# Computed outward shift of the neighbours and defect formation energy across tungsten vacancies

The following table gathers 12 tungsten vacancies, together with their outward shift of the neighbours and defect formation energy as calculated at the PBE level in VASP 6.6.1.

| crystal | crystal structure | defect | mean outward shift of neighbours (Å) | defect formation energy (eV) |
|---|---|---|---|---|
| MgZnW2O8 | P2 | W vacancy (site 2 of 2), cell of 23 atoms | -0.20 | 12.630 |
| TiW | Cmmm | W vacancy, cell of 31 atoms | -0.10 | 3.197 |
| HfW2 | cubic Laves | W vacancy, cell of 23 atoms | -0.09 | 4.030 |
| NbW2Si6 | C2/m | W vacancy, cell of 26 atoms | -0.07 | 3.491 |
| W2C | P-31m | W vacancy, cell of 26 atoms | -0.06 | 1.582 |
| TaNbWP3 | P3m1 | W vacancy, cell of 23 atoms | -0.06 | 2.598 |
| W2MoSi6 | C2/m | W vacancy, cell of 26 atoms | -0.06 | 3.135 |
| AgW3 | P2/m | W vacancy (site 2 of 2), cell of 23 atoms | -0.03 | 2.557 |
| WMoN2 | P3m1 | W vacancy (site 1 of 2), cell of 31 atoms | 0.03 | 0.081 |
| TaW2N3 | P-6m2 | W vacancy, cell of 23 atoms | 0.05 | -2.121 |
| NbW2CN2 | P3m1 | W vacancy (next to 3 C and 3 N), cell of 23 atoms | 0.06 | 2.588 |
| W3MoN4 | Cm | W vacancy (site 3 of 3), cell of 23 atoms | 0.07 | -2.304 |

- The defect formation energy ranges from -2.304 eV for the W vacancy in W3MoN4 up to 12.630 eV for the W vacancy in MgZnW2O8.
- Crystals with a higher defect formation energy tend to have a smaller outward shift of the neighbours.
- Contrary to this tendency, the W vacancy in NbW2CN2 has a higher defect formation energy than the W vacancy in W2C (2.588 eV against 1.582 eV), while its outward shift of the neighbours is larger (0.06 Å against -0.06 Å).
- The 4 crystals that contain nitrogen have a mean defect formation energy of -0.439 eV, while the others average 4.152 eV.

In what follows the defects are neutral, and the energies assume that atoms are exchanged with the pure elements.